Calculated band gap and mean nearest-neighbour distance for crystals of space group R-3m that contain sulfur

The table below lists 7 crystals of space group R-3m that contain sulfur. For each crystal it gives the band gap and mean nearest-neighbour distance. All values were calculated with PBE in ABINIT 10.8.3.

| crystal | band gap (eV) | mean nearest-neighbour distance (Å) |
|---|---|---|
| TiS | 0.000 | 2.434 |
| HfSnS4 | 0.000 | 2.665 |
| Ag4TeS | 0.000 | 2.713 |
| KLuS2 | 2.347 | 2.835 |
| LuTlS2 | 1.218 | 2.843 |
| RbLuS2 | 2.326 | 2.874 |
| YTlS2 | 1.523 | 2.886 |

Take the 3 crystals that contain lutetium. Their band gap averages 1.964 eV. The other crystals average 0.381 eV. Now compare the band gap with the mean nearest-neighbour distance. Crystals with a larger band gap mostly have a larger mean nearest-neighbour distance as well. This is a tendency, not a strict rule. The trend has exceptions, and KLuS2 and YTlS2 are one example. KLuS2 has a larger band gap than YTlS2 (2.347 eV versus 1.523 eV). Still, the mean nearest-neighbour distance of KLuS2 is smaller (2.835 Å versus 2.886 Å).